## Point defects in crystals that contain tin: density of states near the Fermi level and defect formation energy

In this example we look at 11 point defects in crystals that contain tin. For each of them the table gives the density of states near the Fermi level and defect formation energy, all calculated with PBEsol using VASP 6.6.1.

```
crystal      crystal structure                                                       defect  DOS within 0.4 eV of the Fermi level (states/eV per atom)  defect formation energy (eV)
CdSnSb2                   P3m1                          Sb-on-Sn antisite, cell of 36 atoms                                                      0.314                           0.7
Sc2Ni2Sn                P4/mbm                          Sn-on-Ni antisite, cell of 30 atoms                                                      0.608                           0.5
Si4Ge3Sn                  P3m1                  Ge vacancy (next to 4 Si), cell of 31 atoms                                                      0.196                           3.1
Na2AuSn                  F-43m                             O interstitial, cell of 33 atoms                                                      0.332                          -1.7
CuAu5Sn6                  C2/m         Sn vacancy (next to 4 Au and 2 Cu), cell of 35 atoms                                                      0.389                           1.5
CuAuSn                  I4/mmm                          Au-on-Cu antisite, cell of 30 atoms                                                      0.295                           0.1
Si4GeSn3                 P-43m                          Si-on-Ge antisite, cell of 32 atoms                                                      0.037                           0.0
SiGe5Sn2                   R3m  Ge-on-Sn antisite (next to 1 Ge and 3 Sn), cell of 32 atoms                                                      0.127                          -0.2
Ni2CuAg3Sn2               Amm2                          Ni-on-Cu antisite, cell of 32 atoms                                                      0.482                          -0.1
AlCu6Sn                   Pmm2                   Cu vacancy (site 1 of 4), cell of 31 atoms                                                      0.302                           0.8
Si3Ge4Sn                  P3m1                   Si vacancy (site 1 of 3), cell of 31 atoms                                                      0.190                           2.7
```

If we compare the defect formation energy with the density of states near the Fermi level, no clear pattern appears in these data. Averaged over the 4 crystals that contain germanium, the density of states near the Fermi level is 0.138 states/eV per atom. For all the other crystals, the average is 0.389 states/eV per atom.

The defect energies shown are for neutral defects, with atoms exchanged with the pure elements.